For 10 crystals that contain beryllium we compute the volume per atom and density with PBE in the unnamed plane-wave code. The table gives the values.

| crystal | structure | volume per atom (Å³) | density (g/cm³) |
|---|---|---|---|
| BeH | zinc blende | 6.12 | 1.36 |
| KBe7 | Pmmm | 11.41 | 1.86 |
| Be4Se | P-4m2 | 19.19 | 1.99 |
| BeAl | P6/mmm | 14.99 | 1.99 |
| Be6S | P4/mmm | 9.71 | 2.10 |
| Be5GeN2 | P3m1 | 9.33 | 3.24 |
| Be4Te | P6/mmm | 15.77 | 3.45 |
| Be3Te2Se | P4mm | 23.79 | 4.20 |
| ZnBe2Te5 | P-42m | 29.20 | 5.13 |
| BeBi | CsCl type | 20.84 | 8.69 |

In most cases a higher density comes with a larger volume per atom. A case that does not fit is the comparison of Be5GeN2 (density 3.24 g/cm³, volume per atom 9.33 Å³) with Be4Se (density 1.99 g/cm³, volume per atom 19.19 Å³), where the higher density is accompanied by a smaller volume per atom.

We compute the density as mean atomic mass over volume per atom. Taking the mass in u and the volume in Å³, a factor of 1.6605 converts the result to g/cm³. The density spans from 1.36 g/cm³ for BeH to 8.69 g/cm³ for BeBi.